Results for crystals of space group Pmmm that contain nitrogen, density of states near the Fermi level and lattice parameter b

Here are calculated values for 18 crystals of space group Pmmm that contain nitrogen, covering density of states near the Fermi level and lattice parameter b, obtained with PBEsol using Quantum ESPRESSO 7.5.

```json
[
  {"crystal": "ZrHf3N4", "DOS within 0.2 eV of the Fermi level (states/eV per atom)": 0.30, "b (Å)": 4.512},
  {"crystal": "Zr4CN3", "DOS within 0.2 eV of the Fermi level (states/eV per atom)": 0.31, "b (Å)": 4.577},
  {"crystal": "Hf3NbN4", "DOS within 0.2 eV of the Fermi level (states/eV per atom)": 0.31, "b (Å)": 4.474},
  {"crystal": "Hf3TiN4", "DOS within 0.2 eV of the Fermi level (states/eV per atom)": 0.34, "b (Å)": 4.438},
  {"crystal": "Ti2INF2", "DOS within 0.2 eV of the Fermi level (states/eV per atom)": 0.37, "b (Å)": 3.904},
  {"crystal": "Hf2TiNbN4", "DOS within 0.2 eV of the Fermi level (states/eV per atom)": 0.38, "b (Å)": 4.405},
  {"crystal": "HfTi2CrN4", "DOS within 0.2 eV of the Fermi level (states/eV per atom)": 0.39, "b (Å)": 4.295},
  {"crystal": "Ti4CN3", "DOS within 0.2 eV of the Fermi level (states/eV per atom)": 0.39, "b (Å)": 4.218},
  {"crystal": "Ti2BrNF2", "DOS within 0.2 eV of the Fermi level (states/eV per atom)": 0.39, "b (Å)": 3.893},
  {"crystal": "Hf3VN4", "DOS within 0.2 eV of the Fermi level (states/eV per atom)": 0.40, "b (Å)": 4.438},
  {"crystal": "Ti2NClF2", "DOS within 0.2 eV of the Fermi level (states/eV per atom)": 0.42, "b (Å)": 3.890},
  {"crystal": "Nb4CN3", "DOS within 0.2 eV of the Fermi level (states/eV per atom)": 0.47, "b (Å)": 4.388},
  {"crystal": "V4CN3", "DOS within 0.2 eV of the Fermi level (states/eV per atom)": 0.74, "b (Å)": 4.078},
  {"crystal": "Mn3Al2Co3N2", "DOS within 0.2 eV of the Fermi level (states/eV per atom)": 0.79, "b (Å)": 3.700},
  {"crystal": "Cr4CN3", "DOS within 0.2 eV of the Fermi level (states/eV per atom)": 0.80, "b (Å)": 4.033},
  {"crystal": "Mn3Ga2Co3N2", "DOS within 0.2 eV of the Fermi level (states/eV per atom)": 0.87, "b (Å)": 3.705},
  {"crystal": "Mn3Co3Ni2N2", "DOS within 0.2 eV of the Fermi level (states/eV per atom)": 0.95, "b (Å)": 3.686},
  {"crystal": "Mn3In2Co3N2", "DOS within 0.2 eV of the Fermi level (states/eV per atom)": 0.98, "b (Å)": 3.879}
]
```

On the whole, a higher density of states near the Fermi level goes along with a smaller lattice parameter b in this set. One pair that goes against the trend is Hf3VN4 and Ti2INF2. The density of states near the Fermi level is 0.40 states/eV per atom for Hf3VN4 and 0.37 states/eV per atom for Ti2INF2, while the lattice parameter b is 4.438 Å and 3.904 Å, so the lattice parameter b of Hf3VN4 is larger despite its higher density of states near the Fermi level. The density of states near the Fermi level is highest for Mn3In2Co3N2, at 0.98 states/eV per atom, and lowest for ZrHf3N4, at 0.30 states/eV per atom. Calculations like these do not tell us whether all of these crystals can actually be made, and some of them exist only on paper.